Calculated density and volume per atom (method MS0, code VASP 6.6.1) are tabulated for 15 crystals of two elements. The mean atomic mass follows directly from the composition and is not a calculated quantity.

| crystal | structure | mean atomic mass (u) | density (g/cm³) | volume per atom (Å³) |
|---|---|---|---|---|
| CN | Pnnm | 13.0 | 3.517 | 6.14 |
| NbMo3 | Fm-3m | 95.2 | 9.856 | 16.04 |
| MoAs | WC type | 85.4 | 8.959 | 15.84 |
| PdSi2 | fluorite | 54.2 | 5.661 | 15.90 |
| GaIr | Pnma | 131.0 | 15.015 | 14.48 |
| HfSe2 | P2_1/c | 112.1 | 7.993 | 23.30 |
| Ru3Mo | P6_3/mmc | 99.8 | 11.951 | 13.87 |
| AuSn | NiAs type | 157.8 | 11.839 | 22.14 |
| SiO2 | P2_1 | 20.0 | 2.166 | 15.35 |
| Zr2N | Pnnm | 65.5 | 6.760 | 16.09 |
| TiSe2 | P2_1/c | 68.6 | 5.396 | 21.11 |
| Hf2N | Pnnm | 123.7 | 13.651 | 15.04 |
| MoP | WC type | 63.5 | 7.353 | 14.33 |
| Ru3W | P6_3/mmc | 121.8 | 14.533 | 13.91 |
| HfO2 | P4_2/nmc | 70.2 | 10.604 | 10.99 |

HfSe2 marks the upper end of the volume per atom range with 23.30 Å³, and CN the lower end with 6.14 Å³. In this set, knowing the mean atomic mass gives no useful indication of the volume per atom. Crystals that contain nitrogen, 3 in total, average 12.42 Å³ in volume per atom. The remaining crystals average 16.44 Å³.